Change in volume per atom and substitution energy across point defects in crystals that contain selenium

Below are 13 point defects in crystals that contain selenium. For each one, the table gives change in volume per atom and substitution energy. The values come from SevenNet-0+D3(BJ) calculations in SevenNet.

```
crystal,crystal structure,defect,change in volume (%),substitution energy (eV)
InBi3Se6,Cm,"Ti-doped, cell of 30 atoms",-2.58,-1.92
Ga4Se3S,P3m1,"C-doped, +2% biaxial strain in the (0001) plane, cell of 32 atoms",-2.35,4.01
SnSeS,Cm,"Ga-doped, cell of 24 atoms",-1.38,0.20
HfSn3SeS7,R3m,"Ga-doped, cell of 48 atoms",-0.79,0.05
MoSe2,P6_3/mmc,"Fe-doped, cell of 24 atoms",-0.74,2.00
Sb2TeSe2,R3m,"S-doped, cell of 35 atoms",-0.49,-0.06
ZrHf3Te3Se5,Pm,"P-doped, cell of 24 atoms",-0.03,1.36
Mo4Se3S5,P3m1,"W-doped, cell of 36 atoms",0.06,0.17
WMo3Se8,P-6m2,"Ta-doped, cell of 36 atoms",0.14,-0.28
Cd8Se3S5,P3m1,"Br-doped, cell of 48 atoms",0.96,-0.28
Ga2TeSe,R3m,"Sn-doped, cell of 28 atoms",1.16,0.30
Zn2SeS,Pmn2_1,"Br-doped, cell of 32 atoms",1.62,0.31
GaInTeSe,R3m,"I-doped, +1% biaxial strain in the (0001) plane, cell of 28 atoms",1.77,-0.18
```

Change in volume per atom does not tell us much about substitution energy here. There is no clear pattern. The largest change in volume per atom in the table belongs to I-doped GaInTeSe. The smallest belongs to Ti-doped InBi3Se6.

The defect energies assume neutral defects. The reference for exchanged atoms is the pure elements.